**Sheets that contain selenium: density of states near the Fermi level and work function**

VASP 6.6.1 calculations at the rVV10 level were carried out for 8 sheets that contain selenium, and the resulting density of states near the Fermi level and work function are tabulated below. The calculations were performed on structures previously relaxed at the PBE+D3(BJ) level.

```json
[
  {"crystal": "NbSbSe4", "form": "single layer", "DOS within 0.2 eV of the Fermi level (states/eV per atom)": 0.21, "work function (eV)": 5.357},
  {"crystal": "TaNbPdSe6", "form": "2 layers", "DOS within 0.2 eV of the Fermi level (states/eV per atom)": 0.19, "work function (eV)": 5.274},
  {"crystal": "ZrSnSe2S2", "form": "2 layers", "DOS within 0.2 eV of the Fermi level (states/eV per atom)": 0.17, "work function (eV)": 6.025},
  {"crystal": "Sn2Pb2Se3S3", "form": "single layer", "DOS within 0.2 eV of the Fermi level (states/eV per atom)": 0.57, "work function (eV)": 5.660},
  {"crystal": "TaSe2", "form": "4 layers", "DOS within 0.2 eV of the Fermi level (states/eV per atom)": 0.82, "work function (eV)": 5.518},
  {"crystal": "ScNbSe4", "form": "single layer", "DOS within 0.2 eV of the Fermi level (states/eV per atom)": 0.15, "work function (eV)": 5.684},
  {"crystal": "TaWSe4", "form": "2 layers", "DOS within 0.2 eV of the Fermi level (states/eV per atom)": 0.56, "work function (eV)": 5.461},
  {"crystal": "ZrSnSe4", "form": "2 layers", "DOS within 0.2 eV of the Fermi level (states/eV per atom)": 0.23, "work function (eV)": 5.943}
]
```

The work function ranges from 5.274 eV for TaNbPdSe6 to 6.025 eV for ZrSnSe2S2. The values in the table give no indication of a clear link between the work function and the density of states near the Fermi level. The work function of Sn2Pb2Se3S3 (5.660 eV) is nearly the same as that of ScNbSe4 (5.684 eV), but the density of states near the Fermi level differs clearly: 0.57 states/eV per atom against 0.15 states/eV per atom.